## Table of distance to the site's neighbours and maximum atomic spin moment: point defects in crystals that contain nickel

The distance to the site's neighbours and maximum atomic spin moment below were calculated for 18 point defects in crystals that contain nickel with PBEsol, using VASP.

| crystal | crystal structure | defect | mean distance to neighbours (Å) | max. spin moment of an atom (μB) |
|---|---|---|---|---|
| MnNi2Sn | Heusler | 12.5% Sb | 2.56 | 3.5 |
| MnFe2Ni6Pt3 | Pmm2 | 16.7% Li | 2.59 | 3.4 |
| MnFe2Ni9 | P4/mmm | 11.1% Co | 2.47 | 3.1 |
| FeNiPdPt | Pmmm | 12.5% Ga | 2.67 | 3.1 |
| FeCoNiPt | Pmmm | 25% Zn | 2.61 | 2.9 |
| Fe4CoNiPt2 | Cm | 25% Ag | 2.64 | 2.8 |
| Fe3Co4Ni5 | Pm | 20% Au | 2.57 | 2.8 |
| Fe2Co3Ni3 | P4mm | 8.33% Pt | 2.53 | 2.7 |
| FeNi3 | Cmmm | 8.33% Cu | 2.48 | 2.6 |
| FeNi | P4/mmm | 6.25% Cu | 2.49 | 2.5 |
| FeCoNi | I4mm | 11.1% Zn | 2.51 | 2.5 |
| NiPd | WC type | Co-doped, cell of 36 atoms | 2.61 | 2.0 |
| CoNiPt2 | Pmmm | 25% Al | 2.66 | 1.9 |
| HfTi2NiSi4 | Pm | 25% Mn | 2.59 | 1.9 |
| Ba6Ni5O15 | R32 | Pt-doped, cell of 26 atoms | 2.01 | 1.5 |
| ScNi3 | Cu3Au type | 16.7% Co | 2.58 | 1.1 |
| HfCoNiSi2 | I-4m2 | Pd-doped, cell of 25 atoms | 2.34 | 0.3 |
| ZrNi5 | F-43m | 20% Ag | 2.83 | 0.0 |

Maximum atomic spin moment and distance to the site's neighbours are not clearly related in these data.